Calculations with PBEsol in CP2K gave the minimum direct gap, surface energy and ionisation energy of 9 films that contain nitrogen, which are listed here.

```
crystal         crystal structure    film  minimum direct gap (eV)  surface energy (J/m²)  ionisation energy (eV)
RbC2N3(010)                  Pbcm   9.8 Å                    4.417                   0.11                    6.16
ZrSiN2F2(010)                Fdd2   7.4 Å                    2.724                   1.01                    6.08
Ge2SiN4(010)               P2_1/m   7.6 Å                    0.924                   2.32                    5.87
TaSeN(001)                 P2_1/c  11.2 Å                    0.342                   1.37                    5.59
AlN(0001)                P6_3/mmc  10.5 Å                    3.619                   1.02                    5.40
CdGeN2(11-20)                P3m1   4.9 Å                    0.291                   0.96                    5.37
InN(110)              zinc blende   7.1 Å                    0.666                   1.44                    5.31
Al2GaInN4(100)                I-4  11.4 Å                    0.570                   2.58                    4.77
YScInN3(100)                 C2/m  14.7 Å                    0.523                   2.35                    3.25
```

The highest ionisation energy in the table belongs to RbC2N3(010), at 6.16 eV. The lowest ionisation energy belongs to YScInN3(100), at 3.25 eV. Across the table, the surface energy generally falls as the ionisation energy rises.

The tendency does not hold for Ge2SiN4(010) and CdGeN2(11-20). Although Ge2SiN4(010) has the higher ionisation energy, 5.87 eV compared with 5.37 eV, its surface energy of 2.32 J/m² is higher than the 0.96 J/m² of CdGeN2(11-20). Crystals that contain indium, 3 in number, average an ionisation energy of 4.44 eV. The rest average 5.75 eV.